This table holds work function and mean nearest-neighbour distance for 9 films that contain caesium. The calculations used PBEsol as implemented in GPAW 26.7.0.

| crystal | crystal structure | film | work function (eV) | mean nearest-neighbour distance (Å) |
|---|---|---|---|---|
| Cs2WBr2Cl4(110) | – | 7 Å, Br at the surface | 4.3 | 2.647 |
| Cs2PdPt2Se4(110) | Fmmm | 8.6 Å | 4.3 | 2.676 |
| Cs2Ag5Br7(110) | – | 14 Å, Cs at the surface | 6.6 | 2.899 |
| CsTaTe3(10-10) | P6_3/mmc | 6.9 Å | 3.8 | 2.979 |
| Cs2GeI6(111) | Fm-3m | 6.5 Å | 5.5 | 3.018 |
| CsNa2Bi(110) | Heusler | 8.6 Å | 2.9 | 3.386 |
| CsK(110) | P4/mmm | 12.2 Å | 2.3 | 4.789 |
| CsRb2(110) | – | 8 Å, Rb at the surface | 2.3 | 4.905 |
| Cs2Rb(010) | Fmmm | 15.1 Å | 2.1 | 5.035 |

The work function and the mean nearest-neighbour distance mostly run against each other: a larger work function usually means a smaller mean nearest-neighbour distance. Cs2Ag5Br7(110) is an exception. Its work function is larger than that of Cs2WBr2Cl4(110) (6.6 eV against 4.3 eV), but its mean nearest-neighbour distance is larger (2.899 Å against 2.647 Å). The work function is largest for Cs2Ag5Br7(110), with 6.6 eV, and smallest for Cs2Rb(010), with 2.1 eV.